Here we look at 6 crystals of space group P3m1 that contain germanium. Their elastic constant C11, lattice parameter a, elastic constant C33 and elastic constant C12 were calculated with PBEsol in CP2K 2026.2 and are given in the table.

| crystal | C11 (GPa) | a (Å) | C33 (GPa) | C12 (GPa) |
|---|---|---|---|---|
| CdGeBiN | 74.7 | 3.963 | 84 | 37.07 |
| CdGeSbN | 109.5 | 3.932 | 122 | 47.84 |
| SrAlGeH | 136.1 | 4.269 | 61 | 35.08 |
| SiGe2 | 148.0 | 3.996 | 156 | 38.02 |
| SiGe | 149.6 | 3.954 | 178 | 48.37 |
| Si5Ge | 173.7 | 3.889 | 182 | 48.34 |

- Of the crystals in the table, Si5Ge has the highest elastic constant C33, at 182 GPa, and SrAlGeH has the lowest elastic constant C33, at 61 GPa.
- Crystals with a higher elastic constant C12 mostly have a higher elastic constant C33 as well.
- CdGeSbN and SiGe2 go against this. Although CdGeSbN has the higher elastic constant C12 of the two, 47.84 GPa against 38.02 GPa, its elastic constant C33 is lower, 122 GPa against 156 GPa.
- Among the crystals that contain silicon, 3 in all, the mean elastic constant C33 is 172 GPa, while the remaining crystals average 89 GPa.
- CdGeSbN and Si5Ge have nearly the same elastic constant C12 (47.84 GPa and 48.34 GPa) but clearly different elastic constants C33: 122 GPa and 182 GPa.